# Computed values of mean nearest-neighbour distance and density for crystals of space group P3m1

We start with 8 crystals of space group P3m1. Their mean nearest-neighbour distance and density were calculated with r2SCAN in VASP, and the table shows the results. The column with the mean atomic mass follows from the formula alone, not from the calculations.

| crystal | mean nearest-neighbour distance (Å) | density (g/cm³) | mean atomic mass (u) |
|---|---|---|---|
| HfTa4NbC6 | 2.2399 | 13.0 | 88.94 |
| HfNbWC3 | 2.2282 | 12.0 | 81.88 |
| ZrMoN2 | 2.2309 | 8.0 | 53.80 |
| Zn2CdHg3Se6 | 2.5650 | 6.7 | 109.90 |
| Zn4Hg2SeS5 | 2.3889 | 5.7 | 75.16 |
| AlIn3As3N | 2.4043 | 5.4 | 76.28 |
| GaSiCN | 1.8537 | 4.8 | 30.96 |
| Mg4SiSnO8 | 1.8566 | 3.9 | 26.57 |

At one end of the range is Zn2CdHg3Se6, whose mean nearest-neighbour distance is largest in the table at 2.5650 Å, and at the other end is GaSiCN, whose mean nearest-neighbour distance is smallest, at 1.8537 Å. Crystals with a higher mean atomic mass tend to have a larger mean nearest-neighbour distance as well, although the trend is not strict. HfTa4NbC6 and AlIn3As3N are an example that does not fit. Although the mean atomic mass of HfTa4NbC6 is higher (88.94 u, versus 76.28 u for AlIn3As3N), its mean nearest-neighbour distance is smaller (2.2399 Å, versus 2.4043 Å).